Below are the change in volume per atom and distance to the site's neighbours of 7 point defects in crystals that contain germanium. All values were calculated with PET-MAD-S 1.6 using UPET 0.3.1.

| crystal | crystal structure | defect | change in volume (%) | mean distance to neighbours (Å) |
|---|---|---|---|---|
| SrLi2GeS4 | I-42m | Ga-doped, +0.8% biaxial strain in the (001) plane, cell of 32 atoms | 0.1 | 2.2594 |
| Ge7SnC4 | Cm | P-doped, cell of 36 atoms | -0.6 | 1.9879 |
| Ge3Sn | P-4m2 | 16.7% Al | -0.3 | 2.5074 |
| GeSn3O8 | Pmmm | Bi-doped, cell of 24 atoms | 2.9 | 2.1460 |
| Si2Ge3Sn | P3m1 | S-doped, cell of 24 atoms | 0.4 | 2.6291 |
| GeSn | wurtzite | 12.5% P | -0.4 | 2.6674 |
| SiGe | Imm2 | 20% S | -0.9 | 2.3061 |

Distance to the site's neighbours ranges from 1.9879 Å for P-doped Ge7SnC4 to 2.6674 Å for GeSn with 12.5% P. In these data, change in volume per atom and distance to the site's neighbours do not appear to be related in any clear way.